For this exercise we took 8 crystals that contain tungsten and calculated their elastic constant C11, elastic constant C12 and formation energy with PBE, using VASP. The results are in the table. Note for beginners: the mean atomic mass was obtained from the chemical formula alone, not from the calculations.

| crystal | C11 (GPa) | C12 (GPa) | formation energy (eV/atom) | mean atomic mass (u) |
|---|---|---|---|---|
| GaW4S8 (F-43m) | 156 | 70 | -0.65 | 81.7 |
| TiAl5CoW (P4/mmm) | 191 | 151 | -0.18 | 53.2 |
| NbAlW2 (Heusler) | 222 | 206 | 0.14 | 121.9 |
| AlFe2W (Heusler) | 268 | 227 | -0.22 | 80.6 |
| AlWCN (P3m1) | 347 | 150 | -0.24 | 59.2 |
| WP (WC type) | 369 | 135 | -0.41 | 107.4 |
| WMoSi4 (P4/nmm) | 400 | 116 | -0.42 | 65.4 |
| Ru2W (P-3m1) | 492 | 256 | 0.21 | 128.7 |

Of all the crystals, Ru2W had the highest elastic constant C12 (256 GPa), while GaW4S8 had the lowest (70 GPa). As a rule, a higher elastic constant C12 went along with a higher formation energy in this table. The rule was a tendency, and it had exceptions. The trend breaks for AlFe2W and TiAl5CoW. Although the elastic constant C12 of AlFe2W is higher (227 GPa, compared with 151 GPa for TiAl5CoW), the formation energy of AlFe2W is lower (-0.22 eV/atom, compared with -0.18 eV/atom).